Computed volume per atom and density of states near the Fermi level for crystals of space group P4/nmm

The table lists the volume per atom and density of states near the Fermi level of 8 crystals of space group P4/nmm, calculated with LDA in SIESTA. The mean atomic mass followed directly from the chemical formula.

| crystal | volume per atom (Å³) | DOS within 0.2 eV of the Fermi level (states/eV per atom) | mean atomic mass (u) |
|---|---|---|---|
| HfAu | 18.23 | 0.5 | 188 |
| Cd2TeSe | 24.20 | 0.3 | 108 |
| TaNbN | 12.65 | 0.5 | 96 |
| GaSb | 22.60 | 0.5 | 96 |
| NiRu2 | 12.22 | 1.2 | 87 |
| NbRuN | 12.26 | 0.7 | 69 |
| Co2Ni | 10.02 | 1.1 | 59 |
| TiVC | 11.16 | 0.8 | 37 |

Where the volume per atom was larger, the density of states near the Fermi level was usually lower. One exception was NiRu2: its volume per atom was larger than that of Co2Ni (12.22 Å³ against 10.02 Å³), yet its density of states near the Fermi level was higher (1.2 states/eV per atom against 1.1 states/eV per atom).